We calculate the minimum direct gaps of 11 crystals of three elements with PBE0, using VASP 6.6.1, and collect the values in the table below. The crystal structures come from a prior relaxation with PBE. Unlike the other columns, the mean atomic mass requires no calculation beyond the formula.

| crystal | mean atomic mass (u) | minimum direct gap (eV) |
|---|---|---|
| YAlO3 (Pnma) | 32.8 | 8.248 |
| ScBO3 (R-3c) | 20.8 | 6.973 |
| Hf3SnO8 (P-43m) | 65.2 | 6.237 |
| LaYO3 (P-3m1) | 55.2 | 6.040 |
| HfSiO4 (P-3m1) | 45.1 | 6.001 |
| TiSiO4 (P-3m1) | 23.3 | 5.504 |
| KTlCl2 (P-3m1) | 78.6 | 5.421 |
| BaTiO3 (cubic perovskite) | 46.6 | 3.873 |
| Zn2SeS (P3m1) | 60.4 | 3.195 |
| ScAlN2 (P4/mmm) | 25.0 | 2.594 |
| Sc2GaN3 (I4/mmm) | 33.6 | 2.349 |

Across these crystals, knowing the mean atomic mass tells little about the minimum direct gap. YAlO3 has the largest minimum direct gap in the table, at 8.248 eV, and Sc2GaN3 the smallest, at 2.349 eV.